Using r2SCAN in GPAW 26.7.0, we calculated the density and minimum direct gap of 15 crystals of two elements, and the results are listed below. Unlike the other columns, the mean atomic mass comes straight from the formula rather than from the calculations.

| crystal | structure | density (g/cm³) | mean atomic mass (u) | minimum direct gap (eV) |
|---|---|---|---|---|
| SiO2 | C222_1 | 2.2 | 20.03 | 6.376 |
| Na2O | antifluorite | 2.5 | 20.66 | 2.586 |
| ScF3 | R-3c | 2.7 | 25.49 | 7.183 |
| CaF2 | Pmc2_1 | 3.1 | 26.02 | 7.416 |
| NaCl | rock salt | 2.2 | 29.22 | 6.000 |
| GeO2 | P3_121 | 4.3 | 34.88 | 4.124 |
| Si11Sn | Pmm2 | 2.8 | 35.64 | 0.511 |
| Si11Sn | C2 | 2.8 | 35.64 | 0.835 |
| CaS | rock salt | 2.6 | 36.07 | 3.662 |
| Si7Sn | Amm2 | 3.0 | 39.41 | 0.536 |
| NiP2 | C2/c | 4.5 | 40.21 | 0.571 |
| Si5Ge3 | P3m1 | 3.5 | 44.79 | 0.880 |
| SiGe7 | Cmm2 | 4.9 | 67.06 | 0.232 |
| TlCl | CsCl type | 7.1 | 119.91 | 2.441 |
| InI | rock salt | 4.8 | 120.86 | 1.411 |

- There is a general tendency for the density to be higher in crystals whose mean atomic mass is higher.
- Counterexample: CaS, mean atomic mass 36.07 u, density 2.6 g/cm³, against CaF2, mean atomic mass 26.02 u, density 3.1 g/cm³. The mean atomic mass is higher for CaS, the density lower.
- Although the atoms of CaS are heavier than those of CaF2, CaS is less dense. This comes down to volume alone: 23.2 Å³ per atom against 14.1 Å³. Density is mean atomic mass divided by volume per atom, and here the volume difference wins.